For 12 crystals that contain sulfur we tabulate the volume per atom and Poisson's ratio. These are computed results, obtained with SevenNet-0 using SevenNet.

| crystal | volume per atom (Å³) | Poisson's ratio |
|---|---|---|
| Mn5HgSe2S4 (P3m1) | 24.5 | 0.453 |
| NiCu2PbS4 (I-4) | 20.1 | 0.421 |
| NiPt3S4 (Pmmm) | 18.4 | 0.414 |
| AlGaIn2S6 (R3) | 20.4 | 0.397 |
| Zr2Sn2Te3SeS4 (Cm) | 28.3 | 0.332 |
| Cs2Ga2SO3 (R-3m) | 22.6 | 0.331 |
| Ni3SO6 (R3) | 9.3 | 0.330 |
| Nb2SiS (Imm2) | 16.5 | 0.322 |
| Sn4TeSeS2 (P2/m) | 27.6 | 0.315 |
| In2SeS (Pmn2_1) | 26.9 | 0.308 |
| Hf2Te2SeS (C2/m) | 28.0 | 0.305 |
| TiCdSO2 (P4/mmm) | 14.7 | 0.283 |

The Poisson's ratio ranges from 0.283 for TiCdSO2 up to 0.453 for Mn5HgSe2S4. The volume per atom and the Poisson's ratio show no obvious connection across these crystals. The mean Poisson's ratio is 0.388 among the 3 crystals that contain nickel and 0.338 among those that do not.

A word of caution: calculations like these cannot establish that every crystal listed can be made, and some exist only on paper.